**Results: formation energies of crystals of space group R3 that contain germanium**

The table below lists the formation energies of 9 crystals of space group R3 that contain germanium, as calculated with PBEsol in GPAW. No calculation is involved in the mean atomic mass, which is determined by the formula.

| crystal | mean atomic mass (u) | formation energy (eV/atom) |
|---|---|---|
| Li2WGeTe6 | 103.59 | −0.1691 |
| RuMo3Ge4 | 84.93 | −0.2108 |
| Li2WGeSe6 | 74.42 | −0.4476 |
| Ni8Si7Ge | 46.17 | −0.4508 |
| Co3IrSi3Ge | 65.74 | −0.5659 |
| Li2WGeS6 | 46.27 | −0.6331 |
| Zr3Ge3N8 | 43.12 | −0.7133 |
| Cd2WGeO6 | 57.73 | −1.5229 |
| ZnCdSiGeO6 | 37.45 | −1.8460 |

The lowest formation energy was calculated for ZnCdSiGeO6, −1.8460 eV/atom, whereas Li2WGeTe6 reaches the highest formation energy in the set, −0.1691 eV/atom. The mean atomic masses roughly follow the formation energies, with the higher mean atomic masses found mostly among the crystals of higher formation energy. This does not hold for Ni8Si7Ge compared with Cd2WGeO6. With a higher formation energy, −0.4508 eV/atom versus −1.5229 eV/atom, Ni8Si7Ge nonetheless has a lower mean atomic mass, 46.17 u versus 57.73 u. A comparison of Li2WGeSe6 and Ni8Si7Ge shows that a similar formation energy (−0.4476 eV/atom, −0.4508 eV/atom) does not imply a similar mean atomic mass (74.42 u, 46.17 u).